### Memo on elastic constant C11, phonon-limited resistivity at 300 K and electron mean free path at 300 K of crystals of space group P4/mmm

I ran PBEsol calculations in the unnamed code for 11 crystals of space group P4/mmm and collected their elastic constant C11, phonon-limited resistivity at 300 K and electron mean free path at 300 K in the table below.

| crystal | C11 (GPa) | resistivity from phonons at 300 K (μΩ cm) | electron mean free path at 300 K (nm) |
|---|---|---|---|
| Ti2GaCu | 178 | 26.04 | 5.05 |
| Zr2TiTaN4 | 624 | 25.00 | 2.69 |
| TiAg3 | 172 | 20.43 | 6.17 |
| Zr2HfTiN4 | 617 | 17.00 | 4.03 |
| TaNbAg2 | 285 | 16.41 | 4.55 |
| AlCuRh2 | 370 | 14.53 | 6.73 |
| BaNaNb2O6 | 326 | 13.76 | 16.29 |
| TiGaRu2 | 352 | 13.46 | 8.49 |
| AlCo2Mo | 448 | 9.66 | 15.88 |
| Al3Ni2Ru | 271 | 9.52 | 15.50 |
| Al4CuIr5 | 402 | 7.27 | 35.09 |

Phonon-limited resistivity at 300 K and elastic constant C11 do not appear to be related in any obvious way here.